**Degree of spin polarisation near the Fermi level and Fermi velocity calculated for crystals of space group F-43m**

For 10 crystals of space group F-43m we calculated the degree of spin polarisation near the Fermi level and Fermi velocity with LDA, using VASP. The results are collected in the table below.

```
crystal,degree of spin polarisation (%),mean Fermi velocity (×10⁵ m/s)
MnAgPtSn,1.7,6.259
MnAgPtPb,17.8,5.547
MnAlAgPt,29.9,5.371
MnAgPtGe,5.3,5.075
InCoCuAu,18.4,4.517
TaMnAlPt,11.4,2.457
TaMnAlRu,49.5,2.385
Co2NiSn,64.5,1.740
VAlFeCo,45.6,1.623
LaDyZnCd,71.7,0.799
```

Of the crystals considered, MnAgPtSn has the highest Fermi velocity, at 6.259 ×10⁵ m/s, whereas LaDyZnCd, at 0.799 ×10⁵ m/s, has the lowest. Crystals with a higher degree of spin polarisation near the Fermi level generally have a lower Fermi velocity. This tendency is not without exceptions. MnAlAgPt has a higher degree of spin polarisation near the Fermi level than TaMnAlPt (29.9 % against 11.4 %), yet its Fermi velocity is higher (5.371 ×10⁵ m/s against 2.457 ×10⁵ m/s). In the series MnAgPtGe 5.075 ×10⁵ m/s, MnAgPtSn 6.259 ×10⁵ m/s, MnAgPtPb 5.547 ×10⁵ m/s, in which a single element is replaced by the next one down its group, the Fermi velocity does not change monotonically.